## Table of band gaps for crystals that contain nitrogen

For 9 crystals that contain nitrogen, we calculated the band gaps with revPBE in SIESTA 5.4.2, and the results are gathered in the table below. All structures had first been relaxed with PBEsol, and the calculations were then done on those structures. The mean atomic mass follows from the formula and does not depend on the calculations.

```
crystal	structure	mean atomic mass (u)	band gap (eV)
LaScAl2N4	R-3m	36.7	0.00
ScN	rock salt	29.5	0.00
Si2N2O	Cmc2_1	20.0	5.41
YSc2AlN4	Cm	32.7	0.39
GaAlN2	P3m1	31.2	3.07
Ba3Sr3Mn2N6	P-6	62.1	0.00
ScAlN2	C2/m	25.0	0.78
Ga2In2As3N	Pm	76.0	0.00
GaInN2	P-4m2	53.1	0.51
```

Crystals with a larger band gap mostly have a lower mean atomic mass, although this is a tendency rather than a strict rule. Not every pair follows this. Although GaInN2 has a larger band gap than ScN (0.51 eV against 0.00 eV), its mean atomic mass is higher (53.1 u against 29.5 u).